Computed minimum direct gaps of selected crystals that contain calcium

For 21 crystals that contain calcium, we calculated the minimum direct gaps with PBE, using SIESTA 5.4.2, and collect the results in the following table. No calculation is needed for the mean atomic mass, which follows from the formula.

| crystal | structure | minimum direct gap (eV) | mean atomic mass (u) |
|---|---|---|---|
| CaMg7Si4 | P-43m | 0.31 | 27 |
| CaMg7Ge4 | P-43m | 0.42 | 42 |
| Ca2PF | R-3m | 1.16 | 33 |
| CaLiAs | P-62m | 1.30 | 41 |
| CaRh2O4 | spinel | 1.37 | 44 |
| Ca2FeH6 | Fm-3m | 1.38 | 16 |
| Ca2ScVO6 | I4/m | 1.60 | 27 |
| BaCaTi2O6 | Amm2 | 2.58 | 37 |
| NaCa2Ta3O10 | P4/mmm | 2.59 | 50 |
| Ca2OsH6 | Fm-3m | 2.69 | 31 |
| CaZrAl2O6 | I-42m | 2.71 | 28 |
| Na3CaYSe4 | P-43m | 2.78 | 57 |
| Ca2TiSnO6 | I4/m | 2.80 | 34 |
| Ca2ScTaO6 | Amm2 | 2.81 | 40 |
| CaTe | rock salt | 2.82 | 84 |
| Ca2HfSnO6 | P4/mmm | 2.88 | 47 |
| Ca2WMoO8 | C2 | 3.19 | 41 |
| CaZr2PbO6 | Pmm2 | 3.25 | 53 |
| CaCN2 | R-3m | 4.29 | 20 |
| Ca3CdF8 | Cmmm | 5.14 | 32 |
| CaCl2 | Pnnm | 5.45 | 37 |

The largest minimum direct gap in the table belongs to CaCl2, with 5.45 eV, and the smallest minimum direct gap to CaMg7Si4, with 0.31 eV. No clear trend links the minimum direct gap to the mean atomic mass in this table.